The volume per atom, bulk modulus and density of crystals of space group Cmmm

Calculations with EAM in LAMMPS supplied the volume per atom, bulk modulus and density for the 14 crystals of space group Cmmm listed here.

```
crystal,volume per atom (Å³),bulk modulus (GPa),density (g/cm³)
FeCoNi2,11.10,164.06,8.7
Fe2CoNi,11.37,141.17,8.4
Fe2CoCu,11.69,131.10,8.3
Fe2CoPt,11.92,171.07,12.7
TiFe3Co2,12.19,169.27,7.6
Fe9Pd2Pt,12.43,145.42,10.1
Fe2CoPd,12.52,157.64,9.2
Cu5AgPt2,12.73,131.62,13.3
Co2NiPt3,12.79,227.56,16.5
CoNiPdPt,12.90,208.10,13.5
Co3Ni2Pd5,13.16,176.49,10.4
CoAg,14.30,139.42,9.7
CoW7,15.57,263.57,17.9
TaW4Mo3,16.03,278.97,15.6
```

Read row by row, the table suggests that the bulk modulus mostly follows the density upward. One departure from the rule concerns Cu5AgPt2 and TiFe3Co2. Although Cu5AgPt2 has the higher density (13.3 g/cm³, compared with 7.6 g/cm³), its bulk modulus of 131.62 GPa is lower than the 169.27 GPa of TiFe3Co2.

Of all the entries, TaW4Mo3 shows the highest bulk modulus and Fe2CoCu the lowest: 278.97 GPa against 131.10 GPa. A mean bulk modulus of 154.25 GPa is found for the 7 entries that contain iron, compared with 203.68 GPa for the rest.